We calculated the ionisation energy and surface energy of 14 films that contain indium with PBEsol as implemented in the unnamed plane-wave code, and the table that follows reports the values obtained.

```
crystal               crystal structure    film  ionisation energy (eV)  surface energy (J/m²)
InCuO2(11-20)                      R-3m   8.3 Å                     4.6                    1.0
AlGaInAs3(110)                   C222_1   5.5 Å                     4.2                    1.0
In2CS(11-20)                       P3m1   7.6 Å                     5.0                    0.8
In5As4P(100)                        I-4   9.6 Å                     5.0                    0.8
GaInP2(11-20)                      P3m1   6.0 Å                     5.5                    0.7
Al3In3SbAs3P2(10-10)               P31m  12.4 Å                     5.1                    0.6
AlInCO(11-20)                      P3m1   3.5 Å                     5.4                    0.6
In5Sb2P3(100)                      Imm2   6.5 Å                     5.0                    0.6
In3SbAsP(100)                      Imm2   6.5 Å                     4.7                    0.6
GaInBiAs(11-20)                     R3m   6.6 Å                     4.5                    0.5
GaIn4Sb5(11-20)                     R3m   6.8 Å                     4.6                    0.5
GaInSb2(11-20)                      R3m  11.2 Å                     4.5                    0.5
AlGaIn2Sb4(11-20)                  P3m1  11.2 Å                     4.8                    0.4
In5As3N2(11-20)                     R3m   4.0 Å                     5.3                    0.3
```

At the upper end of the ionisation energy values stands GaInP2(11-20) with 5.5 eV, and at the lower end stands AlGaInAs3(110) with 4.2 eV. In the present set, the ionisation energy varies without any clear dependence on the surface energy. The mean ionisation energy amounts to 4.7 eV among the 6 crystals that contain gallium and to 5.0 eV among the remaining ones.